Point defects in crystals that contain germanium: maximum gap near the Fermi level and maximum shift of a host atom

For 8 point defects in crystals that contain germanium, the maximum gap near the Fermi level and maximum shift of a host atom were calculated with Quantum ESPRESSO 7.5 at the PBEsol level and are given in the table.

| crystal | crystal structure | defect | max. gap near the Fermi level (eV) | max. shift of a host atom (Å) |
|---|---|---|---|---|
| Ba2ZnGe2O7 | P-42_1m | Ge interstitial, cell of 25 atoms | 2.0 | 1.5 |
| SiGeO4 | Cmmm | O vacancy (next to 1 Ge and 2 Si), +2% biaxial strain in the (001) plane, cell of 23 atoms | 3.0 | 0.7 |
| Si2Ge3SnN8 | Pm | Sn-on-Si antisite (site 1 of 2), cell of 28 atoms | 2.0 | 0.5 |
| Si2GeN4 | Pm | F interstitial, cell of 29 atoms | 3.7 | 0.4 |
| Si2GeSnO8 | Cmm2 | Sn-on-Si antisite (site 1 of 2), cell of 24 atoms | 2.7 | 0.2 |
| Si5GeN8 | I-4 | Si vacancy (site 1 of 2), cell of 27 atoms | 2.9 | 0.2 |
| Ge3N4 | I-43d | N vacancy, cell of 27 atoms | 1.1 | 0.1 |
| Si3Ge3N8 | R3 | Ge vacancy, cell of 27 atoms | 2.3 | 0.1 |

Comparing the maximum gap near the Fermi level with the maximum shift of a host atom for these crystals gives no clear relation.